**Computed maximum atomic spin moment and distance to the site's neighbours for point defects in crystals that contain cobalt**

Calculated maximum atomic spin moment and distance to the site's neighbours (method PBEsol, code VASP) are tabulated for 11 point defects in crystals that contain cobalt.

```
crystal    crystal structure                      defect  max. spin moment of an atom (μB)  mean distance to neighbours (Å)
FeCoB2                  Amm2  Cr-doped, cell of 24 atoms                               0.9                            2.140
CsCoCl3             P6_3/mmc  Fe-doped, cell of 30 atoms                               3.6                            2.402
MnCo2Sn              Heusler                      25% Ga                               3.2                            2.455
CoNi                  P4/mmm                    6.25% Fe                               2.5                            2.457
Fe6Co5Ni                Pmmm                    8.33% Cu                               2.7                            2.458
FeCo2Ni               P4/mmm                      25% Al                               2.5                            2.487
CoNiCu2                I-4m2                    12.5% Fe                               2.8                            2.494
Co3Ru               P6_3/mmc  Pd-doped, cell of 24 atoms                               1.2                            2.526
AlCo               NiAs type                    5.56% In                               0.6                            2.645
InCo3BiS2               R-3m  Sn-doped, cell of 28 atoms                               0.2                            2.688
TaCo4Mo                F-43m   V-doped, cell of 24 atoms                               0.2                            2.710
```

V-doped TaCo4Mo marks the upper end of the distance to the site's neighbours range with 2.710 Å, and Cr-doped FeCoB2 the lower end with 2.140 Å. A larger maximum atomic spin moment mostly goes with a smaller distance to the site's neighbours. Compare CoNiCu2 with 12.5% Fe and Cr-doped FeCoB2: maximum atomic spin moment 2.8 μB and 0.9 μB, distance to the site's neighbours 2.494 Å and 2.140 Å. Despite the larger maximum atomic spin moment, CoNiCu2 with 12.5% Fe has the larger distance to the site's neighbours.